Crystals of the Cu3Au type that contain gold compared by lattice parameter a and density of states near the Fermi level

For 16 crystals of the Cu3Au type that contain gold, we calculated lattice parameter a and density of states near the Fermi level with r2SCAN, using VASP 6.6.1. The results are given in the following table. Unlike the other columns, the mean atomic mass is taken from the formula and not from the calculations.

```
crystal	a (Å)	mean atomic mass (u)	DOS within 0.2 eV of the Fermi level (states/eV per atom)
AuRh3	3.8866	126.4	1.98
V3Au	3.8504	87.4	1.62
Ni3Au	3.6637	93.3	1.37
FeAu3	4.0484	161.7	1.16
VAu3	4.0926	160.5	0.76
YAu3	4.3265	170.0	0.46
MnAu3	4.0962	161.5	0.38
Au3Sn	4.2374	177.4	0.34
GaAu3	4.0956	165.2	0.34
Au3Pb	4.3353	199.5	0.31
Li3Au	3.9491	54.4	0.31
MgAu3	4.1074	153.8	0.30
ZnAu3	4.0598	164.1	0.30
InAu3	4.1929	176.4	0.29
AgAu3	4.1173	174.7	0.26
Zn3Au	3.9022	98.3	0.23
```

The largest lattice parameter a in the table belongs to Au3Pb, at 4.3353 Å, and the smallest to Ni3Au, at 3.6637 Å. There is a general tendency for the mean atomic mass to be higher in crystals whose lattice parameter a is larger. Not every pair follows the rule. For MgAu3 the lattice parameter a is 4.1074 Å and for ZnAu3 it is 4.0598 Å, yet the mean atomic mass of MgAu3 (153.8 u) is lower than that of ZnAu3 (164.1 u).